# Films with (100) faces: density of states near the Fermi level and work function

Here is what I got for 10 films with (100) faces. The table lists their density of states near the Fermi level and work function, all calculated with PBE in CP2K 2026.2. Before these calculations, the geometries had already been relaxed with LDA.

```json
[
  {"crystal": "MoSiGe(100)", "crystal structure": "Pmn2_1", "film": "6.7 Å", "DOS within 0.2 eV of the Fermi level (states/eV per atom)": 0.34, "work function (eV)": 4.65},
  {"crystal": "W4P3C(100)", "crystal structure": "–", "film": "11 Å, C at the surface", "DOS within 0.2 eV of the Fermi level (states/eV per atom)": 0.37, "work function (eV)": 5.02},
  {"crystal": "TiWO4(100)", "crystal structure": "I-4m2", "film": "3.9 Å", "DOS within 0.2 eV of the Fermi level (states/eV per atom)": 0.49, "work function (eV)": 3.96},
  {"crystal": "LaPd2Sb2(100)", "crystal structure": "P4/nmm", "film": "9.2 Å", "DOS within 0.2 eV of the Fermi level (states/eV per atom)": 0.49, "work function (eV)": 4.08},
  {"crystal": "Ni3SiGe2(100)", "crystal structure": "–", "film": "8 Å, Si at the surface", "DOS within 0.2 eV of the Fermi level (states/eV per atom)": 0.53, "work function (eV)": 4.80},
  {"crystal": "Hf2Si(100)", "crystal structure": "I4/mcm", "film": "9.7 Å", "DOS within 0.2 eV of the Fermi level (states/eV per atom)": 0.64, "work function (eV)": 2.97},
  {"crystal": "NbMoAs2(100)", "crystal structure": "Imm2", "film": "10.0 Å", "DOS within 0.2 eV of the Fermi level (states/eV per atom)": 0.78, "work function (eV)": 4.33},
  {"crystal": "Ni3Mo(100)", "crystal structure": "Pmmn", "film": "8.3 Å", "DOS within 0.2 eV of the Fermi level (states/eV per atom)": 0.86, "work function (eV)": 4.98},
  {"crystal": "Al8Co3(100)", "crystal structure": "C2/m", "film": "4.0 Å", "DOS within 0.2 eV of the Fermi level (states/eV per atom)": 0.97, "work function (eV)": 4.36},
  {"crystal": "TaW(100)", "crystal structure": "Cmmm", "film": "11.1 Å", "DOS within 0.2 eV of the Fermi level (states/eV per atom)": 1.07, "work function (eV)": 3.97}
]
```

As far as I can tell, the density of states near the Fermi level doesn't follow the work function here, in either direction. I find almost equal work function values for W4P3C(100) and Ni3Mo(100), 5.02 eV and 4.98 eV, but a clear gap in the density of states near the Fermi level, 0.37 states/eV per atom against 0.86 states/eV per atom.